Listed below are elastic constant C11, minimum optical phonon frequency and longitudinal speed of sound of 6 crystals of space group P3m1. All values were calculated with SevenNet-l3i5 using SevenNet 0.13.0.

| crystal | C11 (GPa) | min. optical phonon at Γ (cm⁻¹) | longitudinal speed of sound (km/s) |
|---|---|---|---|
| Tl2CO | 109.7 | 45.03 | 3.3 |
| Cd4TeSeS2 | 62.8 | 25.14 | 3.5 |
| MgZn2Se3 | 74.6 | 25.39 | 4.1 |
| SrZnAlSi2 | 95.7 | 73.21 | 4.9 |
| YScInN3 | 319.5 | 105.76 | 7.0 |
| Nb5MoC3N3 | 431.7 | 65.81 | 7.2 |

The minimum optical phonon frequency is highest for YScInN3 and lowest for Cd4TeSeS2. Elastic constant C11 and minimum optical phonon frequency tend to rise together in this table. Tl2CO and SrZnAlSi2 go against this tendency. The elastic constant C11 of Tl2CO is 109.7 GPa and that of SrZnAlSi2 is 95.7 GPa, but the minimum optical phonon frequency of Tl2CO, 45.03 cm⁻¹, is lower than that of SrZnAlSi2, 73.21 cm⁻¹.